# Crystals that contain lead compared by mean nearest-neighbour distance and formation energy

We calculate the mean nearest-neighbour distance and formation energy of 8 crystals that contain lead. We use PBEsol and run the calculations in VASP. The table below shows the results. Mean atomic mass is a property of the formula. It is not an output of the calculations.

| crystal | mean nearest-neighbour distance (Å) | formation energy (eV/atom) | mean atomic mass (u) |
|---|---|---|---|
| Si4Ge2Pb3C5 (Cm) | 2.07 | 0.5020 | 67.09 |
| Hg2Pb2Te3Se (Fmm2) | 2.81 | −0.1086 | 159.67 |
| SnPb4Te4Se (R3m) | 3.15 | −0.3866 | 153.69 |
| ScPb3Se4 (Pm-3m) | 2.98 | −0.6759 | 122.80 |
| Na2SnPbI6 (P4/mmm) | 3.32 | −0.8170 | 113.33 |
| VCoPb2O6 (Pmm2) | 1.90 | −1.5328 | 62.03 |
| HfRuSnPbO6 (F-43m) | 2.14 | −1.8035 | 70.15 |
| HfSnPb3O7 (I4mm) | 2.15 | −1.8755 | 85.90 |

Na2SnPbI6 has the largest mean nearest-neighbour distance in the table, at 3.32 Å. VCoPb2O6 has the smallest, at 1.90 Å. As a rule, a higher mean atomic mass comes with a larger mean nearest-neighbour distance. The rule is a tendency, not a law. An exception is Hg2Pb2Te3Se against Na2SnPbI6: Hg2Pb2Te3Se has the higher mean atomic mass of the two (159.67 u against 113.33 u), yet its mean nearest-neighbour distance of 2.81 Å is smaller than that of Na2SnPbI6 (3.32 Å).